## Computed distance to the site's neighbours, maximum gap near the Fermi level and change in volume per atom of selected point defects in crystals that contain phosphorus

The table below lists the distance to the site's neighbours, maximum gap near the Fermi level and change in volume per atom of 8 point defects in crystals that contain phosphorus, all calculated with PBEsol in VASP.

```
crystal       crystal structure                                                                defect  mean distance to neighbours (Å)  max. gap near the Fermi level (eV)  change in volume (%)
Ga3InAs2P2                  R3m                                            Ge-doped, cell of 32 atoms                           2.4485                               0.231                   0.5
GaP                    wurtzite                                                              5.56% Cd                           2.4849                               1.219                   1.0
Al3Ga3P2N4                   Cm                                            Sb-doped, cell of 36 atoms                           2.5334                               1.654                   2.1
AlP                    wurtzite                                                              5.56% Sn                           2.5488                               1.421                   1.3
AlGaIn4As2P4               C222                                            Si-doped, cell of 24 atoms                           2.5583                               0.458                  -0.3
GaIn3P4                    Amm2  As-doped, +2.25% biaxial strain in the (001) plane, cell of 32 atoms                           2.5843                               0.371                   0.5
InP                 zinc blende                                            Sn-doped, cell of 32 atoms                           2.5871                               0.430                   1.0
Al2AsP                      R3m                                                              14.3% Sn                           2.5912                               0.769                   1.9
```

Crystals whose maximum gap near the Fermi level is larger mostly turn out to have a larger change in volume per atom as well. Si-doped AlGaIn4As2P4 goes against this. Its maximum gap near the Fermi level is larger than that of Ge-doped Ga3InAs2P2 (0.458 eV against 0.231 eV), yet its change in volume per atom is smaller (-0.3 % against 0.5 %). The maximum gap near the Fermi level is largest for Sb-doped Al3Ga3P2N4, at 1.654 eV, and smallest for Ge-doped Ga3InAs2P2, at 0.231 eV.